## Formation energy, density and volume per atom for a set of crystals that contain antimony

For 9 crystals that contain antimony, the formation energy, density and volume per atom given here were calculated with PET-OMAD-S, using UPET.

```
crystal      structure  formation energy (eV/atom)  density (g/cm³)  volume per atom (Å³)
Pb3SbP            Pmm2                       0.204              7.7                  33.6
Ga2In3Sb4N         R3m                       0.081              5.9                  27.9
BiSb3Te5Se        Imm2                      −0.053              7.1                  30.1
Al6Sb4AsN         P3m1                      −0.081              4.1                  24.6
Ga6SbAs3P2          Cm                      −0.290              5.1                  22.6
Al6SbAs4P           R3                      −0.385              3.6                  23.4
RuSbS           P2_1/c                      −0.530              7.8                  18.1
Ca2Mg3CdSb4         Cm                      −0.671              4.5                  27.7
BaSrPd4Sb4        C2/m                      −0.786              8.0                  23.7
```

Among these crystals, Pb3SbP has the highest formation energy, at 0.204 eV/atom, and BaSrPd4Sb4 the lowest, at −0.786 eV/atom. In general, the volume per atom tends to be larger where the formation energy is higher, though not in every case.

Ga6SbAs3P2 goes against this trend. Its formation energy is higher than that of Ca2Mg3CdSb4, −0.290 eV/atom against −0.671 eV/atom. Yet its volume per atom is smaller, 22.6 Å³ against 27.7 Å³. Likewise, RuSbS has a higher formation energy than BaSrPd4Sb4 (−0.530 eV/atom and −0.786 eV/atom), and yet the volume per atom of RuSbS, 18.1 Å³, is smaller than that of BaSrPd4Sb4, 23.7 Å³.